Effective electron mass, band gap and effective hole mass for a set of crystals that contain nitrogen

For 13 crystals that contain nitrogen, the effective electron mass, band gap and effective hole mass were calculated with LAK using VASP, and the results are collected in the following table. The crystal structures had been relaxed beforehand with PBEsol. As for the mean atomic mass, it follows from the formula rather than from the calculations.

| crystal | structure | electron mass (mₑ) | mean atomic mass (u) | band gap (eV) | hole mass (mₑ) |
|---|---|---|---|---|---|
| Li4Zn4PN3 | P-43m | 0.13 | 30.19 | 0.690 | 0.3 |
| Al4Ga2P5N | P3m1 | 0.21 | 34.69 | 0.491 | 0.4 |
| YGa5N6 | P2/m | 0.22 | 43.46 | 0.697 | 0.7 |
| Ga2InBN4 | Cm | 0.23 | 40.14 | 1.707 | 0.5 |
| Y6ScInN8 | P2/m | 0.30 | 50.33 | 1.078 | 0.5 |
| Ge2SiN4 | Pm | 0.33 | 32.77 | 3.791 | 1.6 |
| Y2Sc2GaN5 | Cm | 0.37 | 40.75 | 1.337 | 0.5 |
| Y2GaInN4 | R3m | 0.40 | 52.30 | 1.766 | 0.7 |
| YScGaN3 | P3m1 | 0.40 | 40.93 | 1.421 | 0.8 |
| AlBN2 | P3m1 | 0.51 | 16.45 | 5.185 | 0.8 |
| ScAlGaN3 | P3m1 | 0.53 | 30.61 | 2.028 | 0.7 |
| HfSiGeN4 | P2_1/m | 0.65 | 47.89 | 2.901 | 1.7 |
| Sc3BN4 | Pm | 0.93 | 25.21 | 1.134 | 3.8 |

At one end of the range lies Sc3BN4, with an effective electron mass of 0.93 mₑ. At the other lies Li4Zn4PN3, with 0.13 mₑ. On the whole, a larger effective hole mass goes with a larger effective electron mass in this table. Ge2SiN4 and ScAlGaN3 run against this tendency: the effective hole mass of Ge2SiN4 is larger (1.6 mₑ against 0.7 mₑ), yet its effective electron mass is smaller (0.33 mₑ against 0.53 mₑ).